The table below lists minimum optical phonon frequency, formation energy, mean nearest-neighbour distance and maximum zone-centre phonon frequency without LO shift for 9 crystals that contain niobium, calculated with MACE-MPA-0 in MACE 0.3.16.

```
crystal,structure,min. optical phonon at Γ (cm⁻¹),formation energy (eV/atom),mean nearest-neighbour distance (Å),"max. phonon at Γ, no LO shift (cm⁻¹)"
MgNb2O6,P4_2/mnm,-114.4,-2.7801,2.016,838.56
Zr2NbSnO8,Amm2,-75.8,-2.8062,2.059,653.75
NbAlW3N5,P3m1,25.9,-0.5084,2.135,646.02
TaNbC2,Pmm2,85.0,-0.2321,2.274,504.85
NbRuN2,I4_1/amd,-121.0,-0.2516,2.104,437.84
KNb2AlO6,P4/mmm,-179.9,-2.2495,2.192,618.86
TiNbMo2,Imm2,170.3,-0.1164,2.715,246.45
Nb2GeO6,R3,36.1,-2.3872,1.924,902.00
Sr2NbSnO6,I4/m,-80.1,-2.6151,2.179,522.19
```

Formation energy and maximum zone-centre phonon frequency without LO shift tend to move in opposite directions: where formation energy is higher, maximum zone-centre phonon frequency without LO shift is usually lower. The tendency does not hold for NbAlW3N5 and Sr2NbSnO6. With formation energy values of -0.5084 eV/atom and -2.6151 eV/atom, the maximum zone-centre phonon frequency without LO shift of NbAlW3N5 is higher: 646.02 cm⁻¹ against 522.19 cm⁻¹.

The 5 entries that contain oxygen have an average formation energy of -2.5676 eV/atom, compared with -0.2771 eV/atom for all other entries. Formation energy is highest for TiNbMo2 (-0.1164 eV/atom) and lowest for Zr2NbSnO8 (-2.8062 eV/atom). Imaginary phonon frequencies appear in the table with a negative sign. One such frequency is enough to show that this form of the structure is not stable.